Comparing crystals that contain lutetium by minimum optical phonon frequency, maximum zone-centre phonon frequency without LO shift, density and mean nearest-neighbour distance

The table below lists the minimum optical phonon frequency, maximum zone-centre phonon frequency without LO shift, density and mean nearest-neighbour distance of 12 crystals that contain lutetium, all calculated with SevenNet-l3i5 in SevenNet 0.13.0.

| crystal | min. optical phonon at Γ (cm⁻¹) | max. phonon at Γ, no LO shift (cm⁻¹) | density (g/cm³) | mean nearest-neighbour distance (Å) |
|---|---|---|---|---|
| LaLuO3 (P3m1) | 89.5 | 509 | 8.153 | 2.29 |
| LuSc2AlO6 (R3) | 150.0 | 646 | 5.652 | 2.00 |
| LuTaO4 (Pmn2_1) | 20.1 | 938 | 5.452 | 1.94 |
| LuAl2InO6 (P4/mmm) | -343.1 | 843 | 7.266 | 1.99 |
| LuGa3O6 (R3) | 125.6 | 626 | 7.309 | 1.97 |
| Li2LuInO4 (I-4m2) | 78.2 | 502 | 6.580 | 2.20 |
| Lu3GaO6 (R3) | 107.7 | 607 | 9.056 | 2.09 |
| Lu2TaPO8 (Cm) | -414.3 | 931 | 8.327 | 1.87 |
| LuMg2TaO6 (P4/mmm) | -292.0 | 820 | 6.144 | 2.12 |
| LuYTa2O8 (C2) | 96.2 | 794 | 8.466 | 1.97 |
| LuYBi2O6 (P3m1) | 41.7 | 492 | 8.869 | 2.32 |
| Lu3In2P5 (C2/m) | 50.1 | 286 | 7.120 | 2.75 |

Next, compare mean nearest-neighbour distance and maximum zone-centre phonon frequency without LO shift. In this table, a larger mean nearest-neighbour distance usually goes along with a lower maximum zone-centre phonon frequency without LO shift. Not every pair follows it. Compare LuMg2TaO6 and LuGa3O6: the mean nearest-neighbour distance of LuMg2TaO6 is 2.12 Å, that of LuGa3O6 is 1.97 Å, but for the maximum zone-centre phonon frequency without LO shift we find 820 cm⁻¹ for LuMg2TaO6 and 626 cm⁻¹ for LuGa3O6, so the maximum zone-centre phonon frequency without LO shift of LuMg2TaO6 is higher. Even with almost the same mean nearest-neighbour distance, 1.94 Å for LuTaO4 and 1.97 Å for LuGa3O6, these two crystals differ clearly in maximum zone-centre phonon frequency without LO shift, at 938 cm⁻¹ and 626 cm⁻¹. The highest maximum zone-centre phonon frequency without LO shift belongs to LuTaO4, at 938 cm⁻¹. At the other end sits Lu3In2P5, whose maximum zone-centre phonon frequency without LO shift of 286 cm⁻¹ is the lowest in the table. Here is a simple rule for reading the table: a negative phonon frequency is really an imaginary one. If such a value appears, the structure is not stable in this form. Calculations of this kind do not tell us whether all of these crystals can be made, and some of them exist only on paper.